Sheets that contain tellurium: band gap, layer spacing, mean nearest-neighbour distance and interlayer binding energy

Each row holds one of 7 sheets that contain tellurium, together with its band gap, layer spacing, mean nearest-neighbour distance and interlayer binding energy. The values come from rVV10 calculations run in the unnamed code.

| crystal | form | band gap (eV) | layer spacing (Å) | mean nearest-neighbour distance (Å) | binding energy of the two layers (J/m²) |
|---|---|---|---|---|---|
| SnBiSbTe4 | turned 180°, Te over Te | 0.58 | 15.18 | 3.13 | 0.2357 |
| BiSbTeSe2 | parallel, Se over Se | 0.58 | 10.86 | 2.95 | 0.2383 |
| GeBi2Te3Se | turned 180°, Se over a deeper Te | 0.00 | 14.24 | 3.02 | 0.3909 |
| As2Te2S | parallel, Te over S | 0.68 | 9.72 | 2.82 | 0.4208 |
| WTeSe | parallel, Se over a hollow | 0.68 | 6.90 | 2.65 | 0.4309 |
| GaGeSbTe4 | turned 180°, Te over Ga | 0.00 | 14.16 | 2.91 | 0.4383 |
| GePbTeSe2 | parallel, Se over Te | 0.00 | 9.99 | 2.83 | 0.5756 |

On the whole, interlayer binding energy and mean nearest-neighbour distance move in opposite directions: where the interlayer binding energy is higher, the mean nearest-neighbour distance tends to be smaller. For GaGeSbTe4 and As2Te2S the tendency is reversed: interlayer binding energy 0.4383 J/m² against 0.4208 J/m², mean nearest-neighbour distance 2.91 Å against 2.82 Å, so GaGeSbTe4 has the higher interlayer binding energy but the larger mean nearest-neighbour distance.

A mean interlayer binding energy of 0.2883 J/m² is found for the 3 crystals that contain bismuth, and one of 0.4664 J/m² for all others. The highest interlayer binding energy in the table belongs to GePbTeSe2, at 0.5756 J/m², and the lowest to SnBiSbTe4, at 0.2357 J/m².